Results for crystals with the Heusler structure: lattice parameter a, density, band gap and transverse speed of sound

The table lists the lattice parameter a, density, band gap and transverse speed of sound of 7 crystals with the Heusler structure, calculated with vdW-DF-C09 in SIESTA.

```
crystal,a (Å),density (g/cm³),band gap (eV),transverse speed of sound (km/s)
Cs2HgTe,8.65,6.090,2.0,1.2
Cs2HgSe,8.32,6.286,1.8,1.3
Cs2HgS,8.17,6.078,1.8,1.3
LiMg2Ga,6.65,2.826,0.0,2.9
MgScAg2,6.66,6.414,0.0,2.3
LiMg2Ag,6.61,3.753,0.0,2.8
LiMg2Zn,6.56,2.844,0.0,3.7
```

The highest transverse speed of sound belongs to LiMg2Zn (3.7 km/s), the lowest to Cs2HgTe (1.2 km/s). Where the lattice parameter a is larger, the transverse speed of sound is mostly lower.

The tendency does not hold between LiMg2Ga and LiMg2Ag: the lattice parameter a is 6.65 Å for LiMg2Ga and 6.61 Å for LiMg2Ag, but the transverse speed of sound is 2.9 km/s for LiMg2Ga and 2.8 km/s for LiMg2Ag, so LiMg2Ga has the higher transverse speed of sound. Among the 3 crystals that contain mercury, the mean transverse speed of sound is 1.3 km/s, against 2.9 km/s for all other entries.